Results for films with (001) faces: surface energy and mean nearest-neighbour distance

For 17 films with (001) faces, the table gives the surface energy and mean nearest-neighbour distance, all calculated in VASP 6.6.1 at the PBEsol level.

| crystal | crystal structure | film | surface energy (J/m²) | mean nearest-neighbour distance (Å) |
|---|---|---|---|---|
| HfTiO4(001) | C2/m | 6.5 Å | 0.615 | 1.89 |
| LiGaO2(001) | I4_1/amd | 10.7 Å | 1.152 | 1.97 |
| LiFeO2(001) | I4_1/amd | 8.1 Å | 0.714 | 1.98 |
| VC(001) | rock salt | 4.1 Å | 1.691 | 1.99 |
| AlN(001) | rock salt | 6.1 Å | 1.557 | 2.01 |
| Mg2ZnO3(001) | Immm | 17.9 Å | 2.198 | 2.07 |
| HfSO(001) | P2_13 | 5.7 Å | 1.383 | 2.09 |
| PdSeS(001) | P2_1/c | 8.5 Å | 0.609 | 2.27 |
| Ba2PbO4(001) | I4/mmm | 13.3 Å | 0.588 | 2.31 |
| PtSnS(001) | P2_13 | 6.1 Å | 0.555 | 2.39 |
| IrSi(001) | Pnma | 12.5 Å | 2.501 | 2.39 |
| ZrPtSi(001) | Pnma | 15.1 Å | 2.605 | 2.56 |
| InAs(001) | Pa-3 | 11.1 Å | 0.447 | 2.60 |
| PtI2(001) | P2_1/c | 6.7 Å | 0.442 | 2.61 |
| TiAl2(001) | Cmcm | 9.4 Å | 1.863 | 2.71 |
| Ag3Au(001) | Pmmn | 10.0 Å | 1.037 | 2.82 |
| In(001) | I4/mmm | 13.5 Å | 0.471 | 3.27 |

Sorting by surface energy doesn't bring the mean nearest-neighbour distance into any clear order here. The surface energy ranges from 0.442 J/m² for PtI2(001) up to 2.605 J/m² for ZrPtSi(001).